### Density, Drude plasma energy and formation energy for a set of crystals of space group P4/mmm

This table gives the density, Drude plasma energy and formation energy of 15 crystals of space group P4/mmm, as obtained from PBEsol calculations carried out in GPAW. The mean atomic mass is given for reference. It depends only on the formula and was not computed.

| crystal | density (g/cm³) | Drude plasma energy (eV) | mean atomic mass (u) | formation energy (eV/atom) |
|---|---|---|---|---|
| TiVC2 | 5.5 | 5.03 | 31 | -0.685 |
| TiVSi2 | 4.3 | 3.48 | 39 | -0.237 |
| Ti2AlRu | 6.2 | 3.61 | 56 | -0.495 |
| TiVGe2 | 6.3 | 3.15 | 61 | -0.222 |
| HfTiC2 | 9.3 | 3.51 | 63 | -0.880 |
| WMoSi4 | 8.1 | 2.56 | 65 | -0.520 |
| TiAl2W | 7.7 | 5.00 | 71 | -0.143 |
| NbMoGe4 | 8.6 | 3.58 | 80 | -0.323 |
| TaAlCo2 | 10.8 | 5.19 | 81 | -0.402 |
| ZrHfAsC | 9.2 | 5.53 | 89 | -0.591 |
| AgRu3 | 12.1 | 6.91 | 103 | 0.357 |
| CuIr | 16.4 | 7.51 | 128 | 0.294 |
| PtRh | 17.3 | 8.97 | 149 | -0.006 |
| TaPt | 19.6 | 6.56 | 188 | -0.648 |
| TaAu | 18.3 | 6.82 | 189 | -0.074 |

In most cases, a higher mean atomic mass goes together with a higher Drude plasma energy. The trend does not hold for WMoSi4 and TiVC2. Although WMoSi4 has the higher mean atomic mass of the two (65 u against 31 u), its Drude plasma energy is lower than that of TiVC2 (2.56 eV against 5.03 eV). The mean Drude plasma energy is 3.96 eV for the 6 crystals that contain titanium and 5.96 eV for all other entries.